**Formation energy, mean nearest-neighbour distance and density across crystals that contain indium**

For 12 crystals that contain indium, I ran PBE calculations in VASP and collected the formation energy, mean nearest-neighbour distance and density in the table below. Unlike the other columns, the mean atomic mass comes from the formula, not from the calculations.

<table>
<tr><th>crystal</th><th>formation energy (eV/atom)</th><th>mean atomic mass (u)</th><th>mean nearest-neighbour distance (Å)</th><th>density (g/cm³)</th></tr>
<tr><td>CaIn10Ag (P6/mmm)</td><td>0.0822</td><td>108.0</td><td>3.1935</td><td>6.1</td></tr>
<tr><td>Al5InN6 (Cm)</td><td>-1.1070</td><td>27.8</td><td>1.9168</td><td>4.0</td></tr>
<tr><td>GaIn3As4 (Pm)</td><td>-0.2438</td><td>89.2</td><td>2.5883</td><td>5.3</td></tr>
<tr><td>In3NiAg2Au9 (P3m1)</td><td>-0.0248</td><td>159.4</td><td>2.7189</td><td>13.0</td></tr>
<tr><td>AlIn2BN4 (I-42m)</td><td>-0.2817</td><td>40.4</td><td>1.8105</td><td>5.8</td></tr>
<tr><td>Ba2InBi (Amm2)</td><td>-0.6731</td><td>149.6</td><td>3.4312</td><td>5.9</td></tr>
<tr><td>GaIn3Ag3Au (Amm2)</td><td>-0.0207</td><td>116.8</td><td>2.9227</td><td>9.4</td></tr>
<tr><td>ScAl4GaIn2N8 (Cm)</td><td>-0.8488</td><td>35.3</td><td>1.9479</td><td>4.7</td></tr>
<tr><td>Al2InBi2As (Cm)</td><td>-0.0685</td><td>110.3</td><td>2.6328</td><td>5.8</td></tr>
<tr><td>InP (R-3m)</td><td>-0.1333</td><td>72.9</td><td>2.4127</td><td>4.5</td></tr>
<tr><td>AlGa2InSe6 (Cm)</td><td>-0.5629</td><td>75.5</td><td>2.4772</td><td>4.8</td></tr>
<tr><td>SrZrIn3Sn3 (P4mm)</td><td>-0.2501</td><td>109.9</td><td>3.2284</td><td>7.0</td></tr>
</table>

There is a tendency for the mean atomic mass to be higher where the density is higher. CaIn10Ag has a higher density than Al2InBi2As (6.1 g/cm³ vs. 5.8 g/cm³), yet the mean atomic mass of CaIn10Ag is lower: 108.0 u vs. 110.3 u. Density is mean atomic mass divided by volume per atom. For Al2InBi2As the mean atomic mass is higher than for CaIn10Ag, but the volume per atom is 31.64 Å³ against 29.63 Å³, and that is enough to make Al2InBi2As the less dense crystal.